## Calculated volume per atom and density of crystals of space group Fm-3m

Calculations with PBEsol in VASP give the volume per atom and density for the 9 crystals of space group Fm-3m in the table below. The mean atomic mass column is read off the formula of each crystal and was not calculated.

| crystal | mean atomic mass (u) | volume per atom (Å³) | density (g/cm³) |
|---|---|---|---|
| Ca3Mg | 36.13 | 34.9 | 1.719 |
| Sr3Mg | 71.79 | 42.3 | 2.820 |
| Sr3Ca | 75.73 | 48.3 | 2.604 |
| Cu3Sn | 77.34 | 13.9 | 9.232 |
| Zr3Ge | 86.58 | 19.6 | 7.331 |
| SrCd3 | 106.21 | 24.5 | 7.196 |
| GaSn3 | 106.46 | 24.0 | 7.366 |
| Ba3Mg | 109.07 | 46.0 | 3.942 |
| Rb3Tl | 115.20 | 53.2 | 3.593 |

On the whole, the volume per atom is smaller where the density is higher, although this is a tendency and not a strict rule. Rb3Tl and Ca3Mg go against this. Although Rb3Tl has the higher density of the two (3.593 g/cm³ and 1.719 g/cm³), its volume per atom of 53.2 Å³ is larger than the 34.9 Å³ of Ca3Mg. The mean atomic mass explains the result. For Rb3Tl it is 115.20 u, for Ca3Mg only 36.13 u, and this difference outweighs the larger volume per atom of Rb3Tl, so Rb3Tl is denser. Consider the series Ca3Mg 1.719 g/cm³, Sr3Mg 2.820 g/cm³, Ba3Mg 3.942 g/cm³. Here one element is replaced by the next one down its group, and each time the density increases.